## Table of maximum zone-centre phonon frequency without LO shift and basal-plane phonon-limited resistivity at 300 K for crystals of space group P4/mmm

We calculated the maximum zone-centre phonon frequency without LO shift and basal-plane phonon-limited resistivity at 300 K of 16 crystals of space group P4/mmm. The method was PBEsol. The program was the unnamed code. The results are collected in the table below.

<table>
<tr><th>crystal</th><th>max. phonon at Γ, no LO shift (cm⁻¹)</th><th>basal-plane phonon-limited resistivity at 300 K (μΩ cm)</th></tr>
<tr><td>Ta3GaRu2</td><td>216</td><td>42</td></tr>
<tr><td>Nb3Al5</td><td>332</td><td>39</td></tr>
<tr><td>Ti3AlCu2</td><td>323</td><td>24</td></tr>
<tr><td>Ti2GaMo</td><td>296</td><td>21</td></tr>
<tr><td>ZrTaAl2</td><td>312</td><td>16</td></tr>
<tr><td>HfTaC2</td><td>638</td><td>16</td></tr>
<tr><td>AuPdSn4</td><td>154</td><td>16</td></tr>
<tr><td>TiTaNbAl5</td><td>333</td><td>14</td></tr>
<tr><td>BaNaNb2O6</td><td>744</td><td>14</td></tr>
<tr><td>TiTaC2</td><td>643</td><td>14</td></tr>
<tr><td>TaCo2Rh</td><td>259</td><td>11</td></tr>
<tr><td>HfVB2</td><td>730</td><td>9</td></tr>
<tr><td>Al3CuRu2</td><td>377</td><td>7</td></tr>
<tr><td>TiVB2</td><td>691</td><td>7</td></tr>
<tr><td>In4CuAu</td><td>166</td><td>7</td></tr>
<tr><td>In4NiPd</td><td>187</td><td>6</td></tr>
</table>

Does the basal-plane phonon-limited resistivity at 300 K depend on the maximum zone-centre phonon frequency without LO shift here? The table gives no clear sign of it. The maximum zone-centre phonon frequency without LO shift hardly differs between Nb3Al5 (332 cm⁻¹) and TiTaNbAl5 (333 cm⁻¹). The basal-plane phonon-limited resistivity at 300 K differs clearly: 39 μΩ cm for Nb3Al5, 14 μΩ cm for TiTaNbAl5.